Gathered in the table are 8 crystals that contain carbon, together with their band gaps as calculated with VASP using rMGGAC. Before these calculations, all structures were relaxed using HSE06+D3. The mean atomic mass given in the table is not a calculated result but follows directly from the chemical formula.

| crystal | structure | band gap (eV) | mean atomic mass (u) |
|---|---|---|---|
| CSO | R3m | 5.7 | 20.0 |
| ZnH6C2 | P2_1/c | 5.0 | 10.6 |
| SeCO | R3m | 4.9 | 35.7 |
| Se2C | rutile | 2.9 | 56.7 |
| CO2 | rutile | 7.8 | 14.7 |
| H4CN2O | Pnma | 6.3 | 7.5 |
| TeH4CN2 | Pnma | 3.3 | 21.5 |
| TeCO | R3m | 3.6 | 51.9 |

On the whole, the mean atomic mass and the band gap move in opposite directions: where the mean atomic mass is higher, the band gap is usually smaller. One departure from the trend concerns CSO and ZnH6C2. Although the mean atomic mass of CSO is higher, at 20.0 u compared with 10.6 u, its band gap is larger, 5.7 eV against 5.0 eV. The band gap spans the range from 2.9 eV for Se2C to 7.8 eV for CO2. Averaged over the 5 crystals that contain oxygen, the band gap is 5.7 eV, while the other crystals average 3.7 eV.